Computed formation energy, density and volume per atom for a set of crystals of space group P3m1

The formation energy, density and volume per atom given below for 9 crystals of space group P3m1 were obtained from PBE+D3(BJ) calculations performed with VASP 6.6.1. We note that the mean atomic mass follows from the composition and was not computed.

| crystal | formation energy (eV/atom) | mean atomic mass (u) | density (g/cm³) | volume per atom (Å³) |
|---|---|---|---|---|
| TaWMo2Se8 | -0.669 | 99.04 | 8.2 | 20.16 |
| In2CuAu3SnBi2 | -0.020 | 157.86 | 10.9 | 24.15 |
| Ga8Te4Se3S | -0.413 | 83.57 | 5.2 | 26.83 |
| ZnSiN2 | -0.552 | 30.37 | 4.8 | 10.50 |
| Ga3In5Te2Se2S4 | -0.466 | 82.79 | 5.1 | 27.16 |
| BiSbPI | -0.089 | 122.15 | 7.0 | 28.86 |
| Nb4Se5S3 | -0.975 | 71.89 | 6.1 | 19.70 |
| ZrW3Se5S3 | -0.788 | 94.48 | 7.9 | 19.87 |
| Bi3Sb3Te4Se2 | -0.172 | 138.38 | 7.4 | 30.86 |

Crystals with a larger volume per atom generally also have a higher formation energy, although the trend is not without exceptions. The trend does not hold for Ga3In5Te2Se2S4 and In2CuAu3SnBi2. The volume per atom is larger for Ga3In5Te2Se2S4 (27.16 Å³) than for In2CuAu3SnBi2 (24.15 Å³), but the formation energy of Ga3In5Te2Se2S4, -0.466 eV/atom, is lower than the -0.020 eV/atom of In2CuAu3SnBi2. These results do not establish that every crystal considered can be produced, and a number of them remain purely hypothetical.